A table of formation energy, density and mean nearest-neighbour distance for crystals that contain silicon

We start with 20 crystals that contain silicon. Their formation energy, density and mean nearest-neighbour distance were calculated with MACE-MPA-0 in MACE, and the table shows the results. The mean atomic mass was not obtained from the calculations but simply worked out from each formula.

| crystal | structure | mean atomic mass (u) | formation energy (eV/atom) | density (g/cm³) | mean nearest-neighbour distance (Å) |
|---|---|---|---|---|---|
| ZrSi3O8 | C2/m | 25.3 | −2.83 | 4.59 | 1.821 |
| Mg4SiGe3N8 | P1 | 28.5 | −0.72 | 3.76 | 1.892 |
| NaLiCdSiO4 | Pmm2 | 29.3 | −1.85 | 4.33 | 1.961 |
| SiGe3O8 | P-4m2 | 31.2 | −2.00 | 2.56 | 1.683 |
| Si9Ge | I-4m2 | 32.5 | 0.01 | 2.61 | 2.372 |
| ZrHfSi2O8 | Amm2 | 37.8 | −2.78 | 5.29 | 1.865 |
| SrAl2Si2 | P-3m1 | 39.6 | −0.30 | 2.91 | 2.664 |
| Si2SnC2 | Cm | 39.8 | 0.43 | 4.56 | 1.929 |
| Si11Pb | P3m1 | 43.0 | 0.12 | 3.26 | 2.391 |
| Si5Ge3 | Cm | 44.8 | 0.08 | 3.34 | 2.380 |
| TiNbSiC | P4/mmm | 45.2 | −0.15 | 5.57 | 2.345 |
| Si5GeSn2C2 | Cm | 47.4 | 0.27 | 4.19 | 2.098 |
| ZrTiCo4Si4 | C2/m | 48.7 | −0.73 | 6.10 | 2.351 |
| Nb3Cr3Si2 | R32 | 61.4 | −0.29 | 7.20 | 2.480 |
| Co3Pd2RuSi3 | Amm2 | 63.9 | −0.47 | 8.59 | 2.330 |
| SiGe6Sn | Pm | 72.8 | 0.04 | 4.98 | 2.463 |
| Li2HgSiTeSe3 | Cc | 75.9 | −0.66 | 4.70 | 2.447 |
| Pt2Ru2Si3Ge | Pm | 93.6 | −0.59 | 10.43 | 2.418 |
| SiSn7 | P-43m | 107.4 | 0.07 | 5.34 | 2.724 |
| Pd4SiPb | Pmmn | 110.2 | −0.38 | 10.87 | 2.484 |

- The mean nearest-neighbour distance is largest for SiSn7 (2.724 Å) and smallest for SiGe3O8 (1.683 Å).
- The mean atomic mass follows the mean nearest-neighbour distance fairly well here. In most pairs of crystals, the one with the larger mean nearest-neighbour distance also has the higher mean atomic mass.
- Not every pair follows this pattern. Compare SrAl2Si2 and Co3Pd2RuSi3: SrAl2Si2 has the larger mean nearest-neighbour distance, 2.664 Å to 2.330 Å, and still its mean atomic mass, 39.6 u, is lower than the 63.9 u of Co3Pd2RuSi3.
- Compare Li2HgSiTeSe3 and Pd4SiPb. Their mean nearest-neighbour distance is very similar, 2.447 Å against 2.484 Å, while the mean atomic mass is 75.9 u for Li2HgSiTeSe3 and 110.2 u for Pd4SiPb.